With PBEsol in VASP 6.6.1, the work function and density of states near the Fermi level were calculated for 9 films that contain carbon. The results are listed in the table.

| crystal | crystal structure | film | work function (eV) | DOS within 0.2 eV of the Fermi level (states/eV per atom) |
|---|---|---|---|---|
| Si2GeC(11-20) | P3m1 | 8.5 Å | 4.4 | 0.2 |
| Hf3Ti2C5(001) | – | 12 Å, Ti at the surface | 4.9 | 0.2 |
| ZrTa4C5(100) | C2/m | 18.3 Å | 4.5 | 0.3 |
| Th3B2C3(110) | P2/m | 13.0 Å | 2.8 | 0.4 |
| SnGeSiC(11-20) | R3m | 5.6 Å | 4.8 | 0.4 |
| Zr3NbW2C6(11-20) | – | 9 Å, Nb at the surface | 3.5 | 0.5 |
| WMoC(001) | P2_1/c | 12.1 Å | 4.3 | 0.6 |
| Y2C(11-20) | – | 7 Å, Y at the surface | 2.8 | 0.9 |
| YScC(11-20) | – | 7 Å, Sc at the surface | 2.9 | 1.1 |

In most cases, a larger work function goes with a lower density of states near the Fermi level. Exceptions may occur. Against this tendency, the density of states near the Fermi level of WMoC(001) (0.6 states/eV per atom) is higher than that of Th3B2C3(110) (0.4 states/eV per atom), although WMoC(001) has a larger work function (4.3 eV against 2.8 eV).